**Minimum direct gap, electron affinity and ionisation energy of films with (001) faces**

Using Quantum ESPRESSO with PBEsol, we calculated the minimum direct gap, electron affinity and ionisation energy for 14 films with (001) faces. The table shows what came out. We took the crystal structures as relaxed beforehand with PBE.

\begin{tabular}{lrrrrr}
\hline
crystal & crystal structure & film & minimum direct gap (eV) & electron affinity (eV) & ionisation energy (eV) \\
\hline
KNaTe(001) & Pnma & 9.4 Å & 1.808 & 1.700 & 3.509 \\
Hf2Ge3O10(001) & – & 7 Å, Hf at the surface & 1.441 & 2.413 & 3.851 \\
Ge(001) & diamond & 14.4 Å, H-capped & 0.470 & 4.111 & 4.581 \\
CdSe2(001) & Pa-3 & 13.5 Å & 0.760 & 4.447 & 4.976 \\
Hg2As3I(001) & C2/c & 4.2 Å & 1.414 & 3.885 & 5.121 \\
ZrO2(001) & P4\_2/mnm & 8.2 Å & 3.027 & 2.254 & 5.226 \\
MgHf2O5(001) & Cmcm & 15.7 Å & 3.816 & 1.879 & 5.470 \\
HfSiO4(001) & P2\_1/c & 10.0 Å & 3.327 & 2.556 & 5.882 \\
KF(001) & rock salt & 8.1 Å & 5.245 & 0.792 & 6.037 \\
ScAlO3(001) & C2/m & 19.2 Å & 3.952 & 2.335 & 6.121 \\
ZrHfO4(001) & P2\_1/c & 10.8 Å & 3.528 & 3.026 & 6.554 \\
GeO2(001) & – & 7 Å, Ge at the surface & 0.462 & 6.646 & 7.100 \\
HfGeO4(001) & I4\_1/a & 7.9 Å & 3.706 & 4.083 & 7.552 \\
Si2Ge3O10(001) & – & 7 Å, Si at the surface & 0.616 & 7.022 & 7.584 \\
\hline
\end{tabular}

Crystals with a larger electron affinity mostly have a smaller minimum direct gap. Not every pair fits. HfGeO4(001) has an electron affinity of 4.083 eV and KNaTe(001) one of 1.700 eV, so the electron affinity of HfGeO4(001) is larger, but the minimum direct gap of HfGeO4(001) is larger: 3.706 eV, compared with 1.808 eV for KNaTe(001). ZrHfO4(001) and Hf2Ge3O10(001) are another exception: ZrHfO4(001) has the larger electron affinity (3.026 eV against 2.413 eV), yet its minimum direct gap is larger, at 3.528 eV compared with 1.441 eV. The electron affinity is almost identical for Ge(001) and HfGeO4(001), 4.111 eV against 4.083 eV, yet their minimum direct gaps differ clearly, 0.470 eV against 3.706 eV. The mean minimum direct gap is 1.339 eV for the 5 crystals that contain germanium and 2.986 eV for those that do not. Of the crystals in the table, KF(001) has the largest minimum direct gap, at 5.245 eV, and GeO2(001) has the smallest minimum direct gap, at 0.462 eV.